### Surface energy and band gap of films that contain aluminium

Using VASP 6.6.1, the surface energy and band gap were calculated at the PBE level for 11 films that contain aluminium, and the values are summarised in the following table.

| crystal | crystal structure | film | surface energy (J/m²) | band gap (eV) |
|---|---|---|---|---|
| AlFe3(110) | Fm-3m | 4.1 Å | 2.09 | 0.0 |
| Ti2Al3Cu(010) | Cm | 5.8 Å | 1.75 | 0.0 |
| InAlN2(11-20) | P3m1 | 8.3 Å | 1.29 | 0.9 |
| Al2Ni3Sb2(010) | Cm | 5.9 Å | 1.11 | 0.0 |
| Al2Cu(10-10) | CdI2 type | 7.5 Å | 1.01 | 0.0 |
| AlCu(10-11) | R-3m | 4.8 Å | 0.98 | 0.0 |
| GaAlP2(11-20) | R3m | 5.8 Å | 0.88 | 0.6 |
| Al3Ag(100) | C2/m | 9.6 Å | 0.64 | 0.0 |
| Al3SbAsP(11-20) | P3m1 | 8.2 Å | 0.57 | 0.9 |
| AlInBAs3(11-20) | P3m1 | 3.9 Å | 0.25 | 1.5 |
| AlInCu2Se4(11-20) | P-3m1 | 5.9 Å | 0.19 | 1.0 |

AlFe3(110) shows the highest surface energy (2.09 J/m²) and AlInCu2Se4(11-20) the lowest (0.19 J/m²). In general, the band gap tends to be smaller where the surface energy is higher. InAlN2(11-20) and Al3Ag(100) depart from this pattern: with 1.29 J/m² against 0.64 J/m², InAlN2(11-20) has the higher surface energy, yet its band gap of 0.9 eV is larger than the 0.0 eV found for Al3Ag(100). The mean surface energy is 0.58 J/m² for the 3 crystals that contain indium and 1.13 J/m² for those that do not.